### Table of density of states near the Fermi level, mean nearest-neighbour distance, surface energy and work function for films that contain nickel

Here you find 10 films that contain nickel. For each of them, the density of states near the Fermi level, mean nearest-neighbour distance, surface energy and work function were calculated with PBEsol in VASP, and the table shows the results.

| crystal | crystal structure | film | DOS within 0.2 eV of the Fermi level (states/eV per atom) | mean nearest-neighbour distance (Å) | surface energy (J/m²) | work function (eV) |
|---|---|---|---|---|---|---|
| NiTe2(10-10) | CdI2 type | 16.6 Å | 0.54 | 2.519 | 0.6 | 4.774 |
| NiAs2(111) | fluorite | 16.7 Å | 0.41 | 2.485 | 0.7 | 4.872 |
| NiPd(10-10) | R-3m | 5.4 Å | 1.68 | 2.478 | 2.1 | 4.904 |
| KNi2Sb2P2(100) | Immm | 15.7 Å | 0.47 | 2.430 | 0.9 | 3.932 |
| FeNiPt(11-20) | P3m1 | 4.0 Å | 1.14 | 2.411 | 2.4 | 4.832 |
| Ni3Mo(100) | Pmmn | 4.2 Å | 0.84 | 2.396 | 2.5 | 5.118 |
| NiSi(001) | Pnma | 5.5 Å | 0.58 | 2.224 | 2.1 | 4.328 |
| BeNi(110) | CsCl type | 11.0 Å | 0.41 | 2.216 | 2.6 | 5.272 |
| Ni2P(10-10) | P-62m | 10.1 Å | 0.56 | 2.202 | 1.5 | 5.048 |
| FeNi3B2(110) | Fmm2 | 5.4 Å | 0.90 | 2.017 | 2.8 | 4.729 |

If you compare the mean nearest-neighbour distance and the surface energy column, you will see that a larger mean nearest-neighbour distance mostly goes with a lower surface energy. Not every pair fits. Take FeNiPt(11-20) (mean nearest-neighbour distance 2.411 Å, surface energy 2.4 J/m²) and Ni2P(10-10) (mean nearest-neighbour distance 2.202 Å, surface energy 1.5 J/m²): FeNiPt(11-20) has the larger mean nearest-neighbour distance, yet its surface energy is higher.

NiAs2(111) and NiPd(10-10) have nearly the same mean nearest-neighbour distance (2.485 Å and 2.478 Å), but their surface energy differs clearly: 0.7 J/m² against 2.1 J/m². The largest mean nearest-neighbour distance in the table belongs to NiTe2(10-10) and the smallest mean nearest-neighbour distance to FeNi3B2(110).